The table lists the lattice parameter a and lattice parameter b of 6 crystals of space group Pmm2 that contain sulfur, all calculated with PBEsol in ABINIT 10.8.3.

```
crystal,a (Å),b (Å)
YCuSO,3.818,4.2287
ZnPbSeS,4.036,4.2394
PbSnS2,4.118,5.8244
MgPbSeS,4.227,4.5005
CdPbSeS,4.306,4.5271
Pb2TeS,4.368,6.1989
```

The lattice parameter a ranged from 3.818 Å for YCuSO to 4.368 Å for Pb2TeS. The lattice parameter b tended to follow the lattice parameter a. Crystals whose lattice parameter a was larger generally showed a larger lattice parameter b. The tendency did not hold for MgPbSeS and PbSnS2. MgPbSeS had a lattice parameter a of 4.227 Å and a lattice parameter b of 4.5005 Å, while PbSnS2 had 4.118 Å and 5.8244 Å, so the larger lattice parameter a came with the smaller lattice parameter b.